# Calculated maximum atomic spin moment, substitution energy and maximum gap near the Fermi level for point defects in crystals that contain zinc

We calculated maximum atomic spin moment, substitution energy and maximum gap near the Fermi level for 9 point defects in crystals that contain zinc. All values come from r2SCAN+rVV10 calculations carried out in the unnamed plane-wave code.

| crystal | crystal structure | defect | max. spin moment of an atom (μB) | substitution energy (eV) | max. gap near the Fermi level (eV) |
|---|---|---|---|---|---|
| ZnAl2O4 | spinel | As-doped, cell of 28 atoms | 0.28 | 5.4 | 1.05 |
| ZnCN2 | I-42d | Ge-doped, cell of 32 atoms | 0.11 | 4.1 | 1.57 |
| ZnSe | wurtzite | Sn-doped, cell of 36 atoms | 0.36 | 4.1 | 0.31 |
| ZnTe | zinc blende | P-doped, cell of 32 atoms | 0.42 | 3.9 | 1.13 |
| InGaZnO4 | R3m | Li-doped, cell of 49 atoms | 0.25 | 3.8 | 1.89 |
| ZnS | P6_3mc | Ru-doped, cell of 32 atoms | 1.30 | 3.4 | 0.31 |
| ZnGeAs2 | I-42d | Nb-doped, cell of 40 atoms | 0.64 | 0.8 | 0.60 |
| ZnO | zinc blende | Mn-doped, cell of 54 atoms | 4.14 | -0.4 | 0.57 |
| Cu2ZnSnS4 | I-4 | Ta-doped, cell of 32 atoms | 0.51 | -0.5 | 0.75 |

As a rule, though not without exceptions, the maximum gap near the Fermi level is smaller for crystals whose maximum atomic spin moment is larger. A departure from this pattern is seen for Nb-doped ZnGeAs2 and Sn-doped ZnSe. Their maximum atomic spin moments are 0.64 μB and 0.36 μB, so Nb-doped ZnGeAs2 has the larger maximum atomic spin moment, but the maximum gaps near the Fermi level are 0.60 eV and 0.31 eV, so the maximum gap near the Fermi level of Nb-doped ZnGeAs2 is larger.